## Calculated volume per atom and density of crystals that contain copper

For 10 crystals that contain copper we compute the volume per atom and density with PET-OMat-S, using UPET 0.3.1, and collect the results in the table below. The formula of each crystal fixes its mean atomic mass, so this column is not a computed result.

| crystal | volume per atom (Å³) | density (g/cm³) | mean atomic mass (u) |
|---|---|---|---|
| Al7Cu (C2/m) | 15.734 | 3.33 | 31.6 |
| Na2LiCuSe2 (P-6m2) | 20.489 | 3.71 | 45.7 |
| Cu2GeS3 (Cc) | 18.776 | 4.36 | 49.3 |
| GdInCuO4 (I4mm) | 12.493 | 7.59 | 57.1 |
| Co4Cu3 (P3m1) | 11.254 | 8.99 | 60.9 |
| ZrCu (Cmcm) | 17.503 | 7.34 | 77.4 |
| Cu2ZnSnSe4 (Pmm2) | 23.934 | 5.44 | 78.4 |
| Y3Cu2 (P6_3/m) | 23.951 | 5.46 | 78.8 |
| Cu2Sb (P4/nmm) | 16.463 | 8.37 | 83.0 |
| GaCuPt (half-Heusler) | 16.198 | 11.22 | 109.4 |

The density spans a range from 3.33 g/cm³ for Al7Cu to 11.22 g/cm³ for GaCuPt. The density and the mean atomic mass largely move together: where the density is higher, the mean atomic mass is usually higher too. GdInCuO4 and Cu2ZnSnSe4 depart from the trend. With a density of 7.59 g/cm³, GdInCuO4 exceeds Cu2ZnSnSe4 (5.44 g/cm³), yet the mean atomic mass of GdInCuO4, 57.1 u, is lower than that of Cu2ZnSnSe4, 78.4 u. The heavier atoms of Cu2ZnSnSe4 would by themselves make it denser than GdInCuO4. The room they take up reverses this: the volume per atom is 23.934 Å³ for Cu2ZnSnSe4 and 12.493 Å³ for GdInCuO4. The calculations say nothing about whether all of these crystals can be made. Some of them are purely hypothetical.